Calculated values of lattice parameter a, shear modulus and elastic constant C11 for crystals of space group Pm-3

In the table that follows, 11 crystals of space group Pm-3 are listed together with their lattice parameter a, shear modulus and elastic constant C11. These values were not measured but calculated, with PET-MAD-S 1.6 in UPET.

```
crystal   a (Å)  shear modulus (GPa)  C11 (GPa)
Nb6BiSb  5.3242                 81.5        280
Nb6AlPb  5.2838                 61.8        228
Nb6AlIn  5.2590                 45.3        201
Nb7Mo    5.2378                 48.9        224
Ta7Ir    5.1887                 77.0        300
Nb6AlAs  5.1677                 64.4        239
Ti6AuIr  5.0551                 49.8        220
AlMo6Sn  5.0287                117.6        388
Al7Mo    5.0077                 63.3        256
IrMo7    4.9914                 98.8        419
AlGaMo6  4.9488                119.2        390
```

Of all the crystals listed, IrMo7 had the highest elastic constant C11 and Nb6AlIn the lowest. Crystals with a higher shear modulus tended to have a higher elastic constant C11 as well. An exception was found in Nb6BiSb and Ta7Ir. Although the shear modulus was higher for Nb6BiSb (81.5 GPa) than for Ta7Ir (77.0 GPa), the elastic constant C11 of Nb6BiSb was lower: 280 GPa against 300 GPa. The mean elastic constant C11 was 234 GPa for the 5 crystals that contain niobium and 329 GPa for the others.